**Ionisation energy, minimum direct gap and electron affinity across a set of sheets that contain tellurium**

For 10 sheets that contain tellurium, the ionisation energy, minimum direct gap and electron affinity were calculated with PBE+D3(BJ) using the unnamed code, and the results are collected in the following table.

| crystal | form | ionisation energy (eV) | minimum direct gap (eV) | electron affinity (eV) |
|---|---|---|---|---|
| Bi4Te3S3 | single layer | 5.709 | 1.304 | 4.7 |
| ZrHf2Te2S4 | single layer | 5.474 | 1.077 | 5.1 |
| Bi2Te3 | 2 layers | 4.977 | 0.602 | 4.4 |
| Bi2TeSe2 | 2 layers | 5.502 | 0.728 | 4.8 |
| BiSb3Te4Se2 | single layer | 4.986 | 1.006 | 4.3 |
| CaAsTe3 | single layer | 5.510 | 0.808 | 4.7 |
| ZrGeTe4 | single layer | 4.612 | 0.705 | 4.0 |
| Bi4Sb2Te9 | single layer | 5.114 | 1.124 | 4.2 |
| InTe | turned 180°, Te over a hollow | 4.965 | 0.972 | 4.1 |
| ScSbTe3 | 3 layers | 5.140 | 0.682 | 4.9 |

In these crystals, a larger electron affinity generally goes along with a higher ionisation energy. A counterexample is provided by ZrHf2Te2S4, whose electron affinity of 5.1 eV is larger than the 4.7 eV of Bi4Te3S3, while its ionisation energy of 5.474 eV is lower than that of Bi4Te3S3, which is 5.709 eV. Another such case concerns ScSbTe3 and CaAsTe3. Of the two, ScSbTe3 has the larger electron affinity, 4.9 eV as opposed to 4.7 eV. Even so, its ionisation energy is lower, with 5.140 eV for ScSbTe3 and 5.510 eV for CaAsTe3. Among all entries, the highest ionisation energy is found for Bi4Te3S3 and the lowest ionisation energy for ZrGeTe4, with values of 5.709 eV and 4.612 eV respectively.